Calculated with PBEsol in the unnamed plane-wave code, the maximum zone-centre phonon frequency without LO shift and basal-plane Drude plasma energy of 16 crystals of space group P4/mmm that contain platinum are set out below.

\begin{tabular}{lrr}
\hline
crystal & max. phonon at Γ, no LO shift (cm⁻¹) & basal-plane Drude plasma energy (eV) \\
\hline
PdPt & 216.1 & 7.9 \\
Al2CuPt3 & 330.4 & 7.5 \\
NbPtMo2 & 254.0 & 7.3 \\
Al2CuPt & 320.7 & 7.2 \\
Al2PtRh & 389.2 & 7.1 \\
PtIrSi2 & 384.5 & 6.9 \\
Pt2SiGe & 320.6 & 6.7 \\
MgPt2W & 282.1 & 6.3 \\
NbPtRu2 & 205.4 & 6.3 \\
Al3PtRu2 & 356.9 & 5.9 \\
NbCu2Pt & 213.4 & 5.8 \\
Cu2PtW & 204.5 & 5.8 \\
Pt4SiGe & 391.8 & 5.8 \\
MgNbPt2 & 298.3 & 5.5 \\
NbPtRh2 & 213.1 & 5.0 \\
MgTiPt2 & 315.1 & 4.5 \\
\hline
\end{tabular}

At 391.8 cm⁻¹, the maximum zone-centre phonon frequency without LO shift of Pt4SiGe is the highest in the table. The maximum zone-centre phonon frequency without LO shift of Cu2PtW, at 204.5 cm⁻¹, is the lowest. There is no evident connection here between maximum zone-centre phonon frequency without LO shift and basal-plane Drude plasma energy. Although their maximum zone-centre phonon frequencies without LO shift are almost equal, at 216.1 cm⁻¹ and 213.4 cm⁻¹, PdPt and NbCu2Pt differ clearly in basal-plane Drude plasma energy: 7.9 eV against 5.8 eV.